# A table of density, lattice parameter a and band gap for crystals with the wurtzite structure

This table gathers calculated values of density, lattice parameter a and band gap for 7 crystals with the wurtzite structure. The calculations used OFR2 and were run in VASP 6.6.1. Mean atomic masses are taken from the chemical formulas rather than from the calculations.

| crystal | density (g/cm³) | mean atomic mass (u) | a (Å) | band gap (eV) |
|---|---|---|---|---|
| HgSe | 7.96 | 139.78 | 4.3509 | 0.00 |
| InN | 6.86 | 64.41 | 3.5447 | 0.00 |
| InSb | 5.71 | 118.29 | 4.5847 | 0.00 |
| CdSe | 5.62 | 95.69 | 4.3087 | 0.81 |
| CdS | 4.81 | 72.23 | 4.1377 | 1.26 |
| InP | 4.76 | 72.90 | 4.1512 | 0.82 |
| GaP | 4.17 | 50.35 | 3.8282 | 1.51 |

InSb shows the largest lattice parameter a in the table, at 4.5847 Å, while InN shows the smallest, at 3.5447 Å. The lattice parameter a and the mean atomic mass broadly rise together: where the lattice parameter a is larger, the mean atomic mass is mostly higher. An exception appears for InSb and HgSe, where InSb has the larger lattice parameter a (4.5847 Å against 4.3509 Å) but a lower mean atomic mass (118.29 u against 139.78 u).